Point defects in crystals that contain aluminium: outward shift of the neighbours, defect formation energy and maximum shift of a host atom

The following table brings together 17 point defects in crystals that contain aluminium, with outward shift of the neighbours, defect formation energy and maximum shift of a host atom for each, as calculated with SevenNet-0 in the program SevenNet.

\begin{tabular}{lrrrrr}
\hline
crystal & crystal structure & defect & mean outward shift of neighbours (Å) & defect formation energy (eV) & max. shift of a host atom (Å) \\
\hline
CsAlO2 & Fd-3m & Al vacancy, cell of 31 atoms & 0.148 & 12.32 & 0.712 \\
Al3GaO6 & R3 & Al vacancy (site 1 of 3), cell of 39 atoms & 0.158 & 11.36 & 0.191 \\
Al2InN3 & Cm & Al vacancy (site 2 of 4), cell of 35 atoms & 0.199 & 9.12 & 0.214 \\
Al4GeO8 & C2/m & O vacancy (next to 2 Al and 1 Ge), cell of 25 atoms & 0.009 & 5.45 & 0.276 \\
Al2GaInO6 & R3 & In-on-Al antisite (site 1 of 2), cell of 40 atoms & 0.170 & 4.27 & 0.229 \\
Al6Sb3As2P & P31m & As vacancy, cell of 35 atoms & -0.502 & 2.59 & 1.829 \\
Lu2AlGaB8 & Amm2 & Ga-on-B antisite (site 2 of 5), cell of 24 atoms & 0.229 & 2.43 & 0.269 \\
Al2Ga2As3P & Pm & Al-on-As antisite (site 1 of 3), cell of 32 atoms & 0.070 & 1.73 & 0.141 \\
Al2Ru & P4/mmm & Ru vacancy, cell of 23 atoms & -0.036 & 1.56 & 0.118 \\
AlGaIn2N4 & P3m1 & In-on-Ga antisite, cell of 32 atoms & 0.136 & 1.09 & 0.178 \\
GaAlSb2 & R3m & Sb-on-Al antisite, cell of 28 atoms & 0.207 & 1.00 & 0.217 \\
TaMnAl10 & P312 & Al vacancy (site 2 of 5), cell of 35 atoms & -0.017 & 0.88 & 0.154 \\
AlGaPt10P2 & Pmmm & Pt vacancy (site 2 of 4), cell of 27 atoms & -0.017 & 0.42 & 0.113 \\
HfNb3Al2C2 & P3m1 & Nb-on-Hf antisite, cell of 32 atoms & -0.015 & 0.23 & 0.097 \\
AlGa3O6 & R3 & Al-on-Ga antisite (site 3 of 3), cell of 40 atoms & -0.057 & -2.89 & 0.071 \\
AlGaO3 & Cm & Al-on-Ga antisite (6-fold site), cell of 30 atoms & -0.061 & -2.95 & 0.083 \\
ZrAlB4 & Pmmm & Zr-on-Al antisite, cell of 24 atoms & 0.009 & -2.98 & 0.099 \\
\hline
\end{tabular}

The Al-on-Ga antisite in AlGa3O6 has the smallest maximum shift of a host atom in the table (0.071 Å), and the As vacancy in Al6Sb3As2P the largest (1.829 Å). In most cases, the crystals with the larger maximum shift of a host atom are also the ones with the higher defect formation energy. Not every crystal follows suit. Although the As vacancy in Al6Sb3As2P exceeds the Al vacancy in Al3GaO6 in maximum shift of a host atom, with 1.829 Å against 0.191 Å, its defect formation energy of 2.59 eV is lower than that of the Al vacancy in Al3GaO6, which is 11.36 eV. Likewise, the maximum shift of a host atom of the Ga-on-B antisite in Lu2AlGaB8 is larger than that of the Al vacancy in Al2InN3, 0.269 Å against 0.214 Å, and still its defect formation energy is lower, with 2.43 eV for the Ga-on-B antisite in Lu2AlGaB8 compared with 9.12 eV for the Al vacancy in Al2InN3. A mean maximum shift of a host atom of 0.694 Å for the 3 crystals that contain phosphorus stands against 0.208 Å for all the others. The defects considered here are neutral, and their energies refer to atoms exchanged with the pure elements.